**Crystals of three elements: minimum direct gaps**

Here we turn to 10 crystals of three elements. Their minimum direct gaps, as calculated with DD-r2SCANH in the unnamed code, are listed in the table that follows. The geometries entering these calculations come from a prior relaxation with HSE06. Only the mean atomic mass stands apart from the calculated values, because it is determined by the formula.

| crystal | structure | minimum direct gap (eV) | mean atomic mass (u) |
|---|---|---|---|
| Sc2GaN3 | C2/c | 2.66 | 34 |
| ZnGeS3 | R-3 | 2.33 | 47 |
| Zn2HgS3 | P1 | 2.15 | 71 |
| Sc2AlN3 | C2/c | 2.87 | 26 |
| Sc6AsN5 | P31m | 3.01 | 35 |
| WMoS6 | P4/n | 2.02 | 59 |
| Sc2InN3 | C2/c | 2.69 | 41 |
| Zn2HgSe3 | P1 | 1.35 | 95 |
| Cd2SnO4 | Pbam | 2.89 | 58 |
| WMoSe6 | P4/n | 1.35 | 94 |

The table suggests that the mean atomic mass generally runs against the minimum direct gap: crystals whose minimum direct gap is larger mostly have a mean atomic mass that is lower. Cd2SnO4 is one case that doesn't fit. Its minimum direct gap of 2.89 eV is larger than the 2.66 eV of Sc2GaN3. Its mean atomic mass of 58 u is higher than the 34 u of Sc2GaN3. Splitting the table into the 4 crystals that contain scandium and those that do not, we find mean values of the minimum direct gap of 2.81 eV and 2.02 eV respectively.